### Calculated elastic constant C13 and density of crystals that contain silicon

Calculations with PET-OMat-S in UPET gave the elastic constant C13 and density of 18 crystals that contain silicon, which are collected in the table below. The mean atomic mass did not come from the calculations. It was obtained directly from the formula of each crystal.

| crystal | C13 (GPa) | density (g/cm³) | mean atomic mass (u) |
|---|---|---|---|
| Li2SiN2 (I4/mmm) | 35.8 | 1.644 | 14 |
| Li18Ga5Si3 (P3m1) | 6.0 | 2.256 | 21 |
| NbSi4C5 (I-4m2) | 132.1 | 3.915 | 27 |
| ZnSi2GeN4 (I-4) | 136.2 | 4.506 | 31 |
| TaSi2C3 (I-4m2) | 143.1 | 6.446 | 46 |
| FeCoSi (P-3m1) | 103.2 | 7.263 | 48 |
| SrTi2Si2 (P-3m1) | 39.1 | 3.311 | 48 |
| Sc2V2SiGe (P4mm) | 70.5 | 4.785 | 49 |
| CoPdRu2Si8 (R3m) | 131.4 | 5.522 | 49 |
| Ti2NiRuSi2 (R-3m) | 109.7 | 5.552 | 52 |
| Si5Sn2 (R3m) | 31.5 | 3.662 | 54 |
| CoIrRuSi6 (I4mm) | 160.4 | 6.587 | 58 |
| VW2MoSi8 (P4/mmm) | 100.5 | 7.604 | 62 |
| HfMoSiC (R3m) | 149.1 | 9.124 | 79 |
| Ba2Pd4Si3P (P4mm) | 55.1 | 6.702 | 82 |
| Ti3W3SiGe2 (P-62m) | 139.8 | 10.279 | 96 |
| TiPt6Si2 (P-6) | 178.5 | 15.476 | 142 |
| Pt8SiGe3 (I4/mmm) | 135.9 | 14.925 | 151 |

- Of the crystals in the table, TiPt6Si2 had the highest elastic constant C13, at 178.5 GPa, and Li18Ga5Si3 the lowest, at 6.0 GPa.
- Crystals with a higher density tended to have a higher elastic constant C13 as well.
- One exception was VW2MoSi8, whose density of 7.604 g/cm³ was higher than the 4.506 g/cm³ of ZnSi2GeN4, while its elastic constant C13, 100.5 GPa, was lower than that of ZnSi2GeN4, 136.2 GPa.
- With almost the same density (6.587 g/cm³ against 6.702 g/cm³), CoIrRuSi6 and Ba2Pd4Si3P still differed markedly in elastic constant C13 (160.4 GPa against 55.1 GPa).
- The 3 crystals that contain carbon had a mean elastic constant C13 of 141.4 GPa, compared with 95.6 GPa for the others.